The table lists 10 crystals of space group C2/m together with their bulk modulus, band gap and shear modulus. All values were calculated with PBEsol in the unnamed plane-wave code.

```
crystal    bulk modulus (GPa)  band gap (eV)  shear modulus (GPa)
YScN2                   184.2            0.0                137.4
ZnAlIr4B4               257.1            0.0                119.8
Ti2NiS4                 104.9            0.0                 64.7
W2S3O3                   46.0            0.0                 30.8
SrW2O6                  110.0            1.3                 48.4
LaGaO3                  123.6            2.5                 46.3
Mg3Zn2O5                168.2            2.7                 96.5
YGaO3                   150.6            2.9                 54.3
Ca2Ge3O8                141.1            3.2                 61.7
ScGaO3                  153.5            3.5                 65.1
```

For the bulk modulus, the two ends of the range are ZnAlIr4B4 and W2S3O3. ZnAlIr4B4 sits at the top with 257.1 GPa, and W2S3O3 sits at the bottom with 46.0 GPa. Compare the columns for shear modulus and bulk modulus. Where the shear modulus is higher, the bulk modulus is mostly higher too.

Ti2NiS4 and LaGaO3 go against this tendency. Ti2NiS4 has the higher shear modulus of the two (64.7 GPa and 46.3 GPa), but its bulk modulus of 104.9 GPa is lower than that of LaGaO3, which is 123.6 GPa. Of the crystals in the table, 7 contain oxygen. These have a mean bulk modulus of 127.6 GPa. The other crystals have a mean of 182.1 GPa.